The table below lists the Fermi velocity and density of states near the Fermi level of 12 crystals that contain selenium, calculated with PBEsol in GPAW 26.7.0. Prior to these calculations, all structures had been relaxed using r2SCAN. The mean atomic mass is derived from the formula alone and does not come from the calculations.

```
crystal            mean Fermi velocity (×10⁵ m/s)  DOS within 0.2 eV of the Fermi level (states/eV per atom)  mean atomic mass (u)
CuSe (rock salt)                            8.317                                                      0.515                 71.26
ZnPbSeS (P4/mmm)                            7.475                                                      0.193                 95.90
ZnSnTeSe (P4/mmm)                           6.974                                                      0.308                 97.67
HgPbSeS (P4/mmm)                            6.757                                                      0.241                129.71
CdSnTeSe (P4/mmm)                           6.687                                                      0.230                109.42
CdPbSeS (P4/mmm)                            6.453                                                      0.151                107.66
TlSe (P6_3/mmc)                             5.626                                                      0.512                141.68
AgAuSeS (R3m)                               4.617                                                      0.823                103.97
CuGeAsSe (R3m)                              4.179                                                      0.169                 72.52
CdSe (rock salt)                            4.000                                                      0.322                 95.69
V2SeS (Imm2)                                2.996                                                      0.861                 53.23
Ti2SeS (Imm2)                               2.409                                                      0.209                 51.69
```

For these crystals, knowing the Fermi velocity gives little indication of the density of states near the Fermi level. Along ZnPbSeS 0.193 states/eV per atom, CdPbSeS 0.151 states/eV per atom, HgPbSeS 0.241 states/eV per atom, where a single element moves down its group, the density of states near the Fermi level rises at some steps and falls at others.